### Change in volume per atom and distance to the site's neighbours for a set of point defects in crystals that contain arsenic

This table holds 10 point defects in crystals that contain arsenic. For each one it gives the change in volume per atom and distance to the site's neighbours, as calculated with LDA in GPAW.

```json
[
  {"crystal": "Cd2AsBr", "crystal structure": "R3m", "defect": "Cu-doped, cell of 28 atoms", "change in volume (%)": -2.57, "mean distance to neighbours (Å)": 2.269},
  {"crystal": "AlIn2AsP2", "crystal structure": "P3m1", "defect": "Te-doped, cell of 24 atoms", "change in volume (%)": 2.40, "mean distance to neighbours (Å)": 2.792},
  {"crystal": "InAs", "crystal structure": "Cmc2_1", "defect": "25% Te, +1.2% biaxial strain in the (11-20) plane", "change in volume (%)": 5.25, "mean distance to neighbours (Å)": 2.844},
  {"crystal": "Ga2AsP", "crystal structure": "P-4m2", "defect": "5% Hg", "change in volume (%)": 0.71, "mean distance to neighbours (Å)": 2.511},
  {"crystal": "AlAs", "crystal structure": "wurtzite", "defect": "12.5% Pb", "change in volume (%)": 4.59, "mean distance to neighbours (Å)": 2.710},
  {"crystal": "BeGeAs2", "crystal structure": "R3m", "defect": "Se-doped, cell of 28 atoms", "change in volume (%)": 0.76, "mean distance to neighbours (Å)": 2.481},
  {"crystal": "NiAs2", "crystal structure": "Pnnm", "defect": "25% Mn", "change in volume (%)": -1.69, "mean distance to neighbours (Å)": 2.298},
  {"crystal": "Al5AsP4", "crystal structure": "R3m", "defect": "Se-doped, cell of 40 atoms", "change in volume (%)": -0.34, "mean distance to neighbours (Å)": 2.497},
  {"crystal": "AlIn5As6", "crystal structure": "P3m1", "defect": "Cd-doped, cell of 36 atoms", "change in volume (%)": -0.43, "mean distance to neighbours (Å)": 2.567},
  {"crystal": "TaNbAsP", "crystal structure": "Imm2", "defect": "20% Ti", "change in volume (%)": -0.39, "mean distance to neighbours (Å)": 2.516}
]
```

Of all crystals here, InAs with 25% Te has the largest change in volume per atom. Its value is 5.25 %. The smallest change in volume per atom belongs to Cu-doped Cd2AsBr, with -2.57 %. As a rule, the distance to the site's neighbours is larger where the change in volume per atom is larger. The rule does not always hold. Among the departures from this tendency is Se-doped BeGeAs2. Its change in volume per atom of 0.76 % exceeds the -0.43 % of Cd-doped AlIn5As6, whereas its distance to the site's neighbours (2.481 Å) is smaller than the 2.567 Å found for Cd-doped AlIn5As6. Split the table in two. The 3 crystals that contain indium have a mean change in volume per atom of 2.41 %. The remaining ones average 0.15 %.